Elastic constant C12 and elastic constant C13 across a set of crystals of space group P3m1

Using MACE with MACE-MPA-0, the elastic constant C12 and elastic constant C13 were calculated for 11 crystals of space group P3m1, and the results are collected in the table below.

| crystal | C12 (GPa) | C13 (GPa) |
|---|---|---|
| VWCN | 247.07 | 219.96 |
| TiNb4CN4 | 232.23 | 198.46 |
| Ta3Nb3C4 | 242.66 | 185.52 |
| HfTiN2 | 164.03 | 176.43 |
| Al3NiPt | 95.38 | 97.33 |
| Al4B4Sb5As3 | 49.78 | 52.05 |
| Mg3HgSeS3 | 43.36 | 35.85 |
| ZrHfTiSe6 | 54.35 | 34.25 |
| Mg3SiSe | 59.50 | 6.15 |
| Al4SbAsN2 | 9.04 | 0.93 |
| BaSrSnPbO6 | 4.71 | -23.91 |

Crystals with a higher elastic constant C12 mostly have a higher elastic constant C13 as well, although this is a tendency and not a strict rule. Mg3SiSe departs from this tendency: its elastic constant C12 is higher than that of Al4B4Sb5As3 (59.50 GPa against 49.78 GPa), yet its elastic constant C13 is lower (6.15 GPa against 52.05 GPa). The elastic constant C13 ranges from -23.91 GPa for BaSrSnPbO6 up to 219.96 GPa for VWCN. The mean elastic constant C13 is 201.31 GPa for the 3 crystals that contain carbon and 47.38 GPa for the others.